The bulk modulus, elastic constant C44 and elastic constant C11 below were calculated for 11 crystals that contain arsenic with MACE-MPA-0, using MACE 0.3.16.

| crystal | bulk modulus (GPa) | C44 (GPa) | C11 (GPa) |
|---|---|---|---|
| Rh2As (antifluorite) | 205.3 | 65.3 | 357 |
| Al4AsP3 (I-42m) | 94.6 | 60.1 | 130 |
| Al5As4P (I-4m2) | 87.0 | 50.6 | 146 |
| Ga2SbAs (P-4m2) | 50.9 | 39.0 | 93 |
| Al3Ga2As3P2 (R3m) | 82.0 | 33.5 | 142 |
| Ga2In3As2P3 (R3m) | 61.6 | 24.5 | 105 |
| La2Be3As4 (P-6m2) | 58.2 | 22.9 | 104 |
| GaIn4As5 (R3m) | 52.7 | 19.0 | 88 |
| EuCd2SbAs (P-3m1) | 45.3 | 12.7 | 78 |
| SrZn2SbAs (P3m1) | 47.5 | 12.6 | 84 |
| Li4GaIn2As (R-3m) | 37.6 | 9.4 | 65 |

The elastic constant C11 is highest for Rh2As, at 357 GPa, and lowest for Li4GaIn2As, at 65 GPa. Crystals with a higher elastic constant C11 mostly have a higher bulk modulus as well. Al5As4P and Al4AsP3 break the pattern. The elastic constant C11 of Al5As4P is higher (146 GPa against 130 GPa), but its bulk modulus is lower (87.0 GPa against 94.6 GPa).